## A table of densities of states near the Fermi level for crystals of space group P4/nmm

The table lists the densities of states near the Fermi level of 9 crystals of space group P4/nmm, calculated with SCAN in VASP. Keep in mind where the structures come from. They were relaxed earlier with PBE. Unlike the other columns, the mean atomic mass needs no calculation. The formula gives it.

| crystal | mean atomic mass (u) | DOS within 0.2 eV of the Fermi level (states/eV per atom) |
|---|---|---|
| SmSbTe | 133.2 | 1.16 |
| SrAu2As2 | 126.3 | 0.38 |
| SrPt2As2 | 125.5 | 0.59 |
| LuRh2As2 | 106.1 | 0.43 |
| Ta2CN | 97.0 | 0.35 |
| TaMoN | 97.0 | 0.26 |
| ZrHfN2 | 74.4 | 0.30 |
| ZrBrCl | 68.9 | 1.56 |
| TiCu | 55.7 | 0.58 |

Start with the extremes. ZrBrCl has the highest density of states near the Fermi level in the table, at 1.56 states/eV per atom. TaMoN has the lowest, at 0.26 states/eV per atom. Look at the mean atomic mass and density of states near the Fermi level columns side by side. No clear trend appears in this set. The mean density of states near the Fermi level is 0.30 states/eV per atom for the 3 crystals that contain nitrogen. It is 0.78 states/eV per atom for the others in the table.